Crystals of space group R-3m and their volume per atom and elastic constant C13

The table lists 9 crystals of space group R-3m. For each, it gives the volume per atom and elastic constant C13. All values were calculated with rev-vdW-DF2 in CP2K.

\begin{tabular}{lrr}
\hline
crystal & volume per atom (Å³) & C13 (GPa) \\
\hline
YGaN2 & 12.2 & 90.28 \\
GaInN2 & 11.4 & 83.97 \\
SrZrN2 & 14.7 & 68.81 \\
SrHfN2 & 14.3 & 68.20 \\
GeSn & 30.8 & 24.16 \\
Sb2Se3 & 27.8 & 23.28 \\
CdCl2 & 25.4 & 11.54 \\
CdBr2 & 29.7 & 10.45 \\
CdI2 & 37.3 & 7.78 \\
\hline
\end{tabular}

YGaN2 has the highest elastic constant C13 in the table, at 90.28 GPa. CdI2 has the lowest, at 7.78 GPa. A larger volume per atom mostly goes with a lower elastic constant C13. The link is not strict. GeSn and CdCl2 break this trend. GeSn has the larger volume per atom of the two, 30.8 Å³ against 25.4 Å³. Yet its elastic constant C13 is higher: 24.16 GPa against 11.54 GPa. The mean elastic constant C13 is 77.81 GPa for the 4 crystals that contain nitrogen. It is 15.44 GPa for the remaining ones. Here the elastic constant C13 drops steadily: CdCl2 11.54 GPa, CdBr2 10.45 GPa, CdI2 7.78 GPa. The only change is one element, going down its group.